# Minimum direct gap, electron affinity and ionisation energy of films that contain gallium from calculation

The table below gives the minimum direct gap, electron affinity and ionisation energy for 10 films that contain gallium. All values were obtained from PBEsol calculations carried out in VASP.

<table>
<tr><th>crystal</th><th>crystal structure</th><th>film</th><th>minimum direct gap (eV)</th><th>electron affinity (eV)</th><th>ionisation energy (eV)</th></tr>
<tr><td>Ga2Se3(10-11)</td><td>R-3c</td><td>8.0 Å</td><td>0.993</td><td>5.0</td><td>5.8</td></tr>
<tr><td>AlGa2N3(110)</td><td>–</td><td>10 Å, Al at the surface</td><td>1.899</td><td>3.8</td><td>5.6</td></tr>
<tr><td>AlGa3As3P(11-20)</td><td>R3m</td><td>4.0 Å</td><td>1.825</td><td>3.8</td><td>5.4</td></tr>
<tr><td>Al2GaAs3(010)</td><td>Imm2</td><td>6.0 Å</td><td>0.668</td><td>5.0</td><td>5.2</td></tr>
<tr><td>Ga3As2P(100)</td><td>Pmn2_1</td><td>5.9 Å</td><td>0.752</td><td>4.9</td><td>5.1</td></tr>
<tr><td>Ga10Hg5Se6S4(010)</td><td>–</td><td>9 Å, S at the surface</td><td>0.950</td><td>4.2</td><td>5.1</td></tr>
<tr><td>GaAlAs2(010)</td><td>Pmc2_1</td><td>13.8 Å</td><td>1.175</td><td>3.9</td><td>5.1</td></tr>
<tr><td>Ga2CS(11-20)</td><td>R3m</td><td>10.5 Å</td><td>0.994</td><td>4.1</td><td>5.1</td></tr>
<tr><td>Ga2In3AsP4(010)</td><td>Imm2</td><td>4.1 Å</td><td>1.236</td><td>3.8</td><td>5.0</td></tr>
<tr><td>GaIn4As5(100)</td><td>I-4</td><td>9.5 Å</td><td>0.862</td><td>4.0</td><td>4.7</td></tr>
</table>

For the majority of entries, a crystal whose minimum direct gap is larger than that of another has a smaller electron affinity. This trend is not without exceptions. Ga2Se3(10-11) has a larger minimum direct gap than GaIn4As5(100) (0.993 eV against 0.862 eV), yet its electron affinity is larger (5.0 eV against 4.0 eV). For the 4 crystals that contain aluminium, we obtain a mean minimum direct gap of 1.392 eV, while the rest average 0.965 eV.